Calculated Fermi velocities of crystals that contain titanium

In the following table, 15 crystals that contain titanium are compared by their Fermi velocities, as calculated with PBE in VASP. The calculations start from structures previously relaxed with PBEsol. As a quantity determined by the formula, the mean atomic mass is not among the calculated results.

| crystal | structure | mean atomic mass (u) | mean Fermi velocity (×10⁵ m/s) |
|---|---|---|---|
| TiAl2Ag | P4/mmm | 52 | 4.0 |
| TiTa | Cmmm | 114 | 3.7 |
| HfTi3 | Imm2 | 81 | 2.6 |
| TiS | WC type | 40 | 2.5 |
| TiCo | P4/nmm | 53 | 2.2 |
| Ti2SiGe | C2/m | 49 | 3.5 |
| Ti2N | R-3m | 37 | 3.1 |
| Ti2O | CdI2 type | 37 | 3.7 |
| TiPt3 | Cu3Au type | 158 | 2.6 |
| TiAl | C2/m | 37 | 3.2 |
| TiMoH | Cm | 48 | 3.5 |
| Ti2InCu | I4/mmm | 69 | 3.4 |
| TiMo | Cmmm | 72 | 4.6 |
| TiAu | Pmma | 122 | 3.2 |
| Ti2GaCu | I4/mmm | 57 | 3.2 |

The highest Fermi velocity belongs to TiMo (4.6 ×10⁵ m/s), the lowest to TiCo (2.2 ×10⁵ m/s). No clear relation between the Fermi velocity and the mean atomic mass is apparent in this table.